# Effective hole mass, mean nearest-neighbour distance and minimum optical phonon frequency, calculated for crystals of space group I-42m

The table gives effective hole mass, mean nearest-neighbour distance and minimum optical phonon frequency for 7 crystals of space group I-42m, calculated with PBE in VASP.

```
crystal     hole mass (mₑ)  mean nearest-neighbour distance (Å)  min. optical phonon at Γ (cm⁻¹)
Ti2InAgO6            2.209                               2.0531                           -180.7
Tl2CdSnTe4           0.444                               3.0340                             18.4
Al4As3P              0.257                               2.4289                            104.6
LaScAl2O6            1.065                               1.9893                           -208.0
Zr3TiO8              1.695                               1.9911                             95.3
RbZr2InO6            1.457                               2.1999                           -139.7
LuYAl2O6             1.035                               1.9672                           -194.1
```

As a rule, though not in every case, the crystals with a higher minimum optical phonon frequency also have a larger mean nearest-neighbour distance. The tendency fails for Zr3TiO8 and RbZr2InO6: minimum optical phonon frequency 95.3 cm⁻¹ against -139.7 cm⁻¹, mean nearest-neighbour distance 1.9911 Å against 2.1999 Å. The crystal with the higher minimum optical phonon frequency, Zr3TiO8, has the smaller mean nearest-neighbour distance.

A negative frequency in the table stands for an imaginary mode, which means the structure is unstable as given.